The following table gives calculated values for 16 films that contain selenium: the minimum direct gap and ionisation energy, obtained with HSE06@PBE in GPAW. The crystal structures were relaxed beforehand with PBE.

| crystal | crystal structure | film | minimum direct gap (eV) | ionisation energy (eV) |
|---|---|---|---|---|
| Pb5SeS4(100) | C2/m | 6.2 Å | 1.4 | 5.15 |
| Zr2SeO3(010) | – | 10 Å, Se at the surface | 3.3 | 6.97 |
| SnPbTeSe(11-20) | R3m | 8.9 Å | 1.3 | 4.88 |
| Ca2Zn2SeS3(11-20) | P3m1 | 8.3 Å | 3.3 | 5.87 |
| Zn2TeSe(11-20) | R3m | 4.2 Å | 3.2 | 6.23 |
| Na2Nb2SeO5(10-11) | – | 9 Å, Se at the surface | 3.9 | 6.87 |
| Zn4TeSeS2(010) | Cm | 4.0 Å | 3.5 | 6.54 |
| Zn4CdSe4S(100) | Imm2 | 6.1 Å | 2.7 | 6.46 |
| MgCd2SeS2(11-20) | P3m1 | 6.3 Å | 2.9 | 6.63 |
| ZnCdTeSe(11-20) | P3m1 | 4.4 Å | 3.1 | 6.36 |
| Pb2TeSe(11-20) | R-3m | 9.0 Å | 1.5 | 5.10 |
| Cd2TeSe(11-20) | R3m | 6.8 Å | 2.1 | 5.94 |
| ZnSe2(110) | Pa-3 | 4.5 Å | 2.2 | 5.95 |
| ZnCdSeS(11-20) | R3m | 4.1 Å | 3.2 | 6.68 |
| ZnIn2Se4(101) | I-42m | 5.2 Å | 2.4 | 6.79 |
| MgSe(110) | rock salt | 3.9 Å | 2.6 | 5.94 |

On the whole, the minimum direct gap and the ionisation energy rise together: where the minimum direct gap is larger, the ionisation energy is mostly higher too. The trend does not hold for Ca2Zn2SeS3(11-20) and ZnIn2Se4(101). Although Ca2Zn2SeS3(11-20) has the larger minimum direct gap, 3.3 eV compared with 2.4 eV, its ionisation energy of 5.87 eV is lower than that of ZnIn2Se4(101), 6.79 eV. Of the crystals in the table, Na2Nb2SeO5(10-11) has the largest minimum direct gap (3.9 eV) and SnPbTeSe(11-20) has the smallest minimum direct gap (1.3 eV).